We report the mean nearest-neighbour distance, density and formation energy of 10 crystals that contain strontium. Each value was calculated with MACE-MPA-0, as implemented in MACE 0.3.16.

<table>
<tr><th>crystal</th><th>structure</th><th>mean nearest-neighbour distance (Å)</th><th>density (g/cm³)</th><th>formation energy (eV/atom)</th></tr>
<tr><td>BaSrHfPbO6</td><td>Pmmm</td><td>2.27</td><td>7.7</td><td>-2.660</td></tr>
<tr><td>Sr2NbRuO6</td><td>P4/mcc</td><td>2.14</td><td>5.9</td><td>-2.495</td></tr>
<tr><td>Sr5Sb3O12</td><td>P-1</td><td>2.14</td><td>5.6</td><td>-2.395</td></tr>
<tr><td>SrZrTeO2</td><td>P4/mmm</td><td>2.49</td><td>5.2</td><td>-2.242</td></tr>
<tr><td>SrRuO3</td><td>cubic perovskite</td><td>2.16</td><td>6.2</td><td>-1.890</td></tr>
<tr><td>SrCuSO</td><td>Cmcm</td><td>2.16</td><td>4.3</td><td>-1.413</td></tr>
<tr><td>SrSeS</td><td>Cmme</td><td>2.54</td><td>3.8</td><td>-1.273</td></tr>
<tr><td>SrPt2As2</td><td>P4/nmm</td><td>2.72</td><td>10.2</td><td>-0.774</td></tr>
<tr><td>BaSrCd4As4</td><td>P-3m1</td><td>2.87</td><td>5.9</td><td>-0.639</td></tr>
<tr><td>Sr2Ag2PbAs</td><td>P-6m2</td><td>2.97</td><td>6.5</td><td>-0.533</td></tr>
</table>

The mean nearest-neighbour distance of Sr2NbRuO6 (2.14 Å) is close to that of SrCuSO (2.16 Å), whereas their formation energy differs clearly, -2.495 eV/atom compared with -1.413 eV/atom. Crystals with a larger mean nearest-neighbour distance tend to have a higher formation energy as well. Compared with Sr5Sb3O12, BaSrHfPbO6 has a larger mean nearest-neighbour distance (2.27 Å against 2.14 Å) but a lower formation energy (-2.660 eV/atom against -2.395 eV/atom), contrary to the trend.